## Formation energy and density for a set of crystals that contain mercury

The following table collects the calculated formation energy and density of 12 crystals that contain mercury. The calculations were carried out in UPET 0.3.1 at the PET-MAD-S 1.6 level.

<table>
<tr><th>crystal</th><th>structure</th><th>formation energy (eV/atom)</th><th>density (g/cm³)</th></tr>
<tr><td>MgCd2HgSe4</td><td>Amm2</td><td>-0.81</td><td>5.59</td></tr>
<tr><td>HgPb</td><td>WC type</td><td>0.03</td><td>12.01</td></tr>
<tr><td>CaHg5</td><td>F-43m</td><td>-0.14</td><td>10.79</td></tr>
<tr><td>ZnHg4Te5</td><td>R3m</td><td>-0.28</td><td>7.33</td></tr>
<tr><td>La4MgHgSe8</td><td>I-4</td><td>-1.84</td><td>6.31</td></tr>
<tr><td>CdHg3S4</td><td>P3m1</td><td>-0.38</td><td>6.74</td></tr>
<tr><td>CdHg4Te4Se</td><td>P1</td><td>-0.30</td><td>7.30</td></tr>
<tr><td>Zn2Hg4Te3S3</td><td>P3m1</td><td>-0.34</td><td>6.93</td></tr>
<tr><td>Zn2CdHg3Te6</td><td>P1</td><td>-0.40</td><td>6.78</td></tr>
<tr><td>Mg3Zn3Cd4Hg2S12</td><td>P31m</td><td>-0.97</td><td>4.47</td></tr>
<tr><td>Cs2CdHgBr6</td><td>P-3m1</td><td>-1.46</td><td>4.95</td></tr>
<tr><td>LiHgCl3</td><td>cubic perovskite</td><td>-0.95</td><td>3.60</td></tr>
</table>

The highest formation energy in the table belongs to HgPb, with 0.03 eV/atom, and the lowest to La4MgHgSe8, with -1.84 eV/atom. Crystals with a higher formation energy tend to have a higher density as well. The tendency does not hold for LiHgCl3 and La4MgHgSe8. With a formation energy of -0.95 eV/atom, LiHgCl3 exceeds La4MgHgSe8 (-1.84 eV/atom), but the density of LiHgCl3, 3.60 g/cm³, is lower than that of La4MgHgSe8, 6.31 g/cm³. Averaged over the 3 crystals that contain magnesium, the formation energy is -1.21 eV/atom, compared with -0.47 eV/atom for the others.